Minimum direct gaps of crystals of three elements

The table holds calculated minimum direct gaps. It covers 10 crystals of three elements. The calculations used HSE06@PBE in GPAW. Structures: relaxed first with PBE+D3(BJ), a separate method. Mean atomic mass comes from the chemical formula alone, not from the calculations.

| crystal | minimum direct gap (eV) | mean atomic mass (u) |
|---|---|---|
| Ga3Se3N (P-62m) | 2.420 | 66 |
| B2PN (C2/m) | 1.632 | 17 |
| SiGeP2 (Cm) | 0.866 | 41 |
| AlB7N8 (Pmm2) | 4.200 | 13 |
| ZrHfBr8 (P2) | 4.254 | 91 |
| Cs3HI2 (P4/mmm) | 3.929 | 109 |
| K3HI2 (P4/mmm) | 4.551 | 62 |
| AlBiO3 (R-3) | 4.502 | 57 |
| K5PH2 (P4/mmm) | 1.230 | 29 |
| W3MoSe8 (Pmm2) | 1.479 | 107 |

In this table the minimum direct gap and the mean atomic mass show no clear relation. Crystals that contain phosphorus: 3 entries, mean minimum direct gap 1.243 eV. All others: mean minimum direct gap 3.619 eV. Compare AlB7N8 and ZrHfBr8. Minimum direct gap: 4.200 eV and 4.254 eV. Mean atomic mass: 13 u and 91 u. Similar minimum direct gap, different mean atomic mass.